The table summarizes the maximum shift of a host atom, defect formation energy and outward shift of the neighbours computed for 15 point defects in crystals that contain sulfur, using the MACE-MPA-0 method as implemented in MACE 0.3.16.

```
crystal,crystal structure,defect,max. shift of a host atom (Å),defect formation energy (eV),mean outward shift of neighbours (Å)
Zn4SeS3,P-43m,"S vacancy, cell of 31 atoms",0.455,3.931,-0.5
ZnS,P6_3mc,"S vacancy (site 3 of 4), cell of 47 atoms",0.582,2.084,-0.3
Ga2SeS,–,"Ga vacancy (next to 1 Ga, 2 S and 1 Se), sheet, cell of 35 atoms",1.271,2.178,-0.3
Cu6SeS5,P3m1,"Cu vacancy (site 1 of 6), cell of 35 atoms",0.155,0.468,-0.1
Zn3BeSeS3,P3m1,"Zn vacancy (site 2 of 3), cell of 31 atoms",0.093,3.210,-0.1
ZnGa2S4,I-4,"Ga vacancy (site 2 of 2), cell of 34 atoms",0.128,5.346,-0.1
MgZn2CdS4,P3m1,"Mg vacancy, cell of 31 atoms",0.074,4.924,0.0
PbS,rock salt,"S-on-Pb antisite, cell of 32 atoms",0.370,3.736,0.0
Zn2HgS3,P6_3mc,"Zn vacancy (site 1 of 2), cell of 35 atoms",0.183,3.384,0.0
Hf2Sn2SeS7,Cm,"Se-on-S antisite (site 1 of 5), cell of 24 atoms",0.064,0.289,0.0
Co3Sn2S2,R-3m,"S vacancy, cell of 27 atoms",0.215,2.301,0.0
LiTi2SbS6,R3,"Ti vacancy (site 1 of 2), cell of 29 atoms",0.459,5.317,0.0
Sr2SeS,P4/nmm,"Sr vacancy (next to 1 S and 5 Se), cell of 31 atoms",0.188,5.479,0.1
Co2NiS4,spinel,"S vacancy, cell of 27 atoms",0.256,1.975,0.1
Mg2BeSeS2,P3m1,"Be vacancy, cell of 23 atoms",0.290,3.427,0.2
```

The defect formation energy and the outward shift of the neighbours of the listed crystals do not appear to be correlated in any clear way. The defect formation energies range from 0.289 eV for the Se-on-S antisite in Hf2Sn2SeS7 to 5.479 eV for the Sr vacancy in Sr2SeS.